Maximum atomic spin moment and maximum shift of a host atom of point defects in crystals that contain sodium

Here are 9 point defects in crystals that contain sodium with their maximum atomic spin moment and maximum shift of a host atom, all calculated with r2SCAN in the unnamed code.

```
crystal     crystal structure                                             defect  max. spin moment of an atom (μB)  max. shift of a host atom (Å)
Na2TaNbO6                  R3                  Ta interstitial, cell of 41 atoms                             0.490                           3.23
NaMgAs                 P4/nmm                  As interstitial, cell of 49 atoms                             0.158                           0.60
Na2LiRh3O6               C2/m                       Na vacancy, cell of 35 atoms                             0.084                           0.44
NaTi2BiO6                  R3  Bi-on-Ti antisite (6-fold site), cell of 40 atoms                             0.146                           0.36
NaLaZr2O6                Imm2                Na-on-La antisite, cell of 40 atoms                             0.422                           0.27
Na2Cu2TeO6               C2/m                       Na vacancy, cell of 32 atoms                             0.677                           0.24
NaLiTaNbO6                 R3                Nb-on-Na antisite, cell of 40 atoms                             0.875                           0.23
Na3Bi                   Fm-3m                       Bi vacancy, cell of 31 atoms                             0.029                           0.22
Na2MoO4                spinel                       Na vacancy, cell of 27 atoms                             0.109                           0.13
```

I see no clear relation between the maximum shift of a host atom and the maximum atomic spin moment in this table. The Nb-on-Na antisite in NaLiTaNbO6 has the largest maximum atomic spin moment in the table, 0.875 μB, and the Bi vacancy in Na3Bi the smallest, 0.029 μB.